Calculations with r2SCAN+rVV10 in VASP give the net spin moments per atom shown here. The set holds 16 crystals that contain ruthenium. Structure relaxation was done separately, with r2SCAN. One column is different. The mean atomic mass comes from the formula, not from the calculations.

\begin{tabular}{lrr}
\hline
crystal & mean atomic mass (u) & net moment per atom (μB) \\
\hline
Co3RhRu (Cm) & 76.16 & 1.581 \\
FeRuBi2O6 (C2/m) & 67.09 & 0.602 \\
BaSrRu2O6 (P4/mmm) & 52.31 & 0.418 \\
SrRuO3 (I4/mcm) & 47.34 & 0.403 \\
SrRuO3 (Pnma) & 47.34 & 0.400 \\
CaRuO3 (Pnma) & 37.83 & 0.400 \\
Sr3Ru2O7 (I4/mmm) & 48.08 & 0.341 \\
V2IrRuO6 (R3) & 49.12 & 0.300 \\
Ru3Pb2Se2 (R-3m) & 125.08 & 0.278 \\
CoRu7 (P-6m2) & 95.80 & 0.217 \\
Sr2ZrRuO6 (P4/mmm) & 46.35 & 0.215 \\
Sr2HfRuO6 (I4/m) & 55.08 & 0.200 \\
Sr2RuSnO6 (I4/m) & 49.10 & 0.200 \\
Sr3Zr2RuO9 (P4/mmm) & 46.02 & 0.144 \\
Al8FeRuOs2 (Pm) & 62.77 & 0.107 \\
Sr2NbRuO6 (I4/m) & 46.52 & 0.100 \\
\hline
\end{tabular}

- Net spin moment per atom and mean atomic mass do not follow each other in any clear way in this set.
- By net spin moment per atom, CoRu7 and Sr2ZrRuO6 are almost equal (0.217 μB and 0.215 μB). By mean atomic mass, they are not: 95.80 u against 46.35 u.
- Compare the two ends. Co3RhRu shows the largest net spin moment per atom, 1.581 μB. Sr2NbRuO6 shows the smallest net spin moment per atom, 0.100 μB.